Below are calculated Debye temperature, volume per atom, bulk modulus and Young's modulus for 19 crystals of four elements. The calculations used SevenNet-0 and ran in SevenNet.

\begin{tabular}{lrrrrr}
\hline
crystal & structure & elastic Debye temperature (K) & volume per atom (Å³) & bulk modulus (GPa) & Young's modulus (GPa) \\
\hline
Cs2NiPd2Se4 & Fmmm & 115.02 & 29.53 & 15.28 & 16.04 \\
GaInSbAs & I2\_12\_12\_1 & 188.96 & 29.78 & 43.45 & 43.57 \\
LiHgPO4 & Pnma & 221.97 & 12.63 & 65.51 & 37.50 \\
Zn2CdHgS4 & P3m1 & 230.35 & 23.30 & 56.11 & 52.97 \\
Zr2HfNbO8 & Cm & 311.34 & 14.44 & 151.59 & 79.44 \\
BaTaSbO6 & P312 & 315.51 & 16.29 & 80.87 & 91.82 \\
Sr3BPO3 & P6\_3/mmc & 341.45 & 19.60 & 49.32 & 72.62 \\
ZrTiGe2O6 & R3m & 344.86 & 13.83 & 90.31 & 75.76 \\
HfTa2W4N7 & C2/m & 349.58 & 10.66 & 295.43 & 220.64 \\
SrTi2PbO6 & Pmm2 & 350.01 & 14.04 & 55.07 & 92.30 \\
TaSi5Ge3C3 & Cm & 350.53 & 15.18 & 109.86 & 95.42 \\
Al3CoNiRh & P3m1 & 358.17 & 12.49 & 167.75 & 113.11 \\
MnFeCoNi5 & Pmmm & 386.90 & 11.11 & 153.05 & 154.11 \\
Lu2SiGeO7 & Pm & 417.39 & 12.93 & 104.99 & 145.78 \\
Na2TaNbO6 & R3 & 436.47 & 12.39 & 111.14 & 133.69 \\
Ba2NbAlO6 & Fm-3m & 506.14 & 13.17 & 153.27 & 205.21 \\
Hf2SiSnO8 & Pmmm & 517.80 & 11.54 & 223.38 & 245.94 \\
TiSiN2O & Cc & 524.27 & 14.50 & 109.33 & 107.50 \\
K2TiWO6 & P4/mmm & 621.33 & 12.65 & 159.36 & 253.38 \\
\hline
\end{tabular}

At the top for volume per atom stands GaInSbAs, with 29.78 Å³. At the bottom stands HfTa2W4N7, with 10.66 Å³. There is a clear trend. A larger volume per atom tends to come with a lower bulk modulus. A few crystals may break it. Not every crystal fits. Zr2HfNbO8 has a larger volume per atom than LiHgPO4, 14.44 Å³ against 12.63 Å³. Yet its bulk modulus is higher, 151.59 GPa against 65.51 GPa.